# Computed mean nearest-neighbour distance and minimum optical phonon frequency of crystals with the fluorite structure

Below are mean nearest-neighbour distance and minimum optical phonon frequency of 8 crystals with the fluorite structure. They come from PET-OMat-S calculations run in UPET 0.3.1.

| crystal | mean nearest-neighbour distance (Å) | min. optical phonon at Γ (cm⁻¹) |
|---|---|---|
| NiPt2 | 2.490 | 126 |
| CoW2 | 2.495 | 134 |
| IrSn2 | 2.785 | 135 |
| NiGe2 | 2.479 | 173 |
| TiSi2 | 2.571 | 236 |
| NbAl2 | 2.707 | 240 |
| TaAl2 | 2.718 | 243 |
| LuN2 | 2.320 | 310 |

The mean nearest-neighbour distance and the minimum optical phonon frequency show no clear relation in this table. For the mean nearest-neighbour distance, LuN2 marks the low end of the table and IrSn2 the high end.